# Results for films that contain aluminium: electron affinity and ionisation energy

This table holds electron affinity and ionisation energy of 8 films that contain aluminium, all worked out by calculation in GPAW 26.7.0 with HSE06@PBE. Geometries come from an earlier relaxation with PBEsol.

| crystal | crystal structure | film | electron affinity (eV) | ionisation energy (eV) |
|---|---|---|---|---|
| Al5As2P3(100) | Imm2 | 5.9 Å | 4.976 | 5.9 |
| Al3Sb2P(100) | Imm2 | 6.3 Å | 4.872 | 5.5 |
| AlP(110) | zinc blende | 9.7 Å | 4.514 | 6.2 |
| AlGaO3(11-20) | R3m | 10.8 Å | 4.120 | 8.1 |
| Al3In2P5(100) | Imm2 | 8.0 Å | 3.923 | 6.0 |
| Al3Ga2Sb5(100) | C2 | 19.4 Å | 3.914 | 4.8 |
| Al3InN4(11-20) | P3m1 | 8.0 Å | 3.621 | 6.1 |
| Al2CS(11-20) | P3m1 | 8.6 Å | 3.020 | 5.2 |

There is no clear relation between the electron affinity and the ionisation energy in this table. AlGaO3(11-20) has the highest ionisation energy in the table, at 8.1 eV, and Al3Ga2Sb5(100) the lowest, at 4.8 eV.